The table below lists the lattice parameter a and band gap of 9 crystals of space group Ibam. All values were calculated with PBE in GPAW.

\begin{tabular}{lrr}
\hline
crystal & a (Å) & band gap (eV) \\
\hline
KAuS5 & 8.94 & 1.71 \\
Sr2ZnBi2 & 7.08 & 0.00 \\
Rb2MnTe2 & 7.71 & 0.95 \\
Ba2SeI2 & 8.89 & 2.60 \\
Rb2MnSe2 & 7.35 & 1.12 \\
Ca2ZnBi2 & 6.84 & 0.00 \\
Sr2CdP2 & 7.12 & 1.04 \\
Rb2MnS2 & 7.14 & 1.10 \\
Ba2SI2 & 8.69 & 2.74 \\
\hline
\end{tabular}

As a general tendency, the lattice parameter a and the band gap rise together: crystals whose lattice parameter a is larger usually have a larger band gap. This does not hold for KAuS5 and Ba2SI2. Although KAuS5 has the larger lattice parameter a of the two (8.94 Å against 8.69 Å), its band gap is smaller, at 1.71 eV against 2.74 eV. Likewise, Rb2MnTe2 has a larger lattice parameter a than Rb2MnS2 (7.71 Å and 7.14 Å), while its band gap is smaller than that of Rb2MnS2 (0.95 eV and 1.10 eV). Taken together, the 3 crystals in the table that contain sulfur have a mean lattice parameter a of 8.26 Å. For the other crystals, the mean is 7.50 Å. The lattice parameter a increases at each step of the series Rb2MnS2 7.14 Å, Rb2MnSe2 7.35 Å, Rb2MnTe2 7.71 Å. In this series, one element moves down a group while the rest stay the same. Of the crystals in the table, KAuS5 has the largest lattice parameter a, at 8.94 Å, and Ca2ZnBi2 has the smallest, at 6.84 Å.